**Crystals that contain oxygen: effective electron mass and minimum direct gap**

In the following table I have gathered the effective electron mass and minimum direct gap of 6 crystals that contain oxygen, which were obtained from LDA calculations carried out in FLEUR. The geometries were not relaxed as part of these calculations, but had been relaxed beforehand with PBEsol. It should be said that the mean atomic mass does not come from the calculations but simply from the formula of each crystal.

```
crystal	electron mass (mₑ)	mean atomic mass (u)	minimum direct gap (eV)
CdGeO3 (R-3c)	0.181	47	1.1
TaSbN2O (Fmmm)	0.209	69	0.4
Mg5CdO6 (C2/m)	0.323	27	2.9
GaCuO2 (P6_3/mmc)	0.472	41	1.7
TiO2 (I4_1/amd)	0.550	27	2.4
HfO2 (I4_1/amd)	0.575	70	4.5
```

- The minimum direct gap and the effective electron mass appear to be linked, since a larger minimum direct gap generally comes with a larger effective electron mass in this set.
- Not all crystals fit this pattern, as the case of CdGeO3 and TaSbN2O shows: the minimum direct gap of CdGeO3 is larger (1.1 eV against 0.4 eV), while its effective electron mass is smaller (0.181 mₑ against 0.209 mₑ).
- The minimum direct gap ranges from 0.4 eV for TaSbN2O, which has the smallest minimum direct gap, up to 4.5 eV for HfO2, which has the largest minimum direct gap.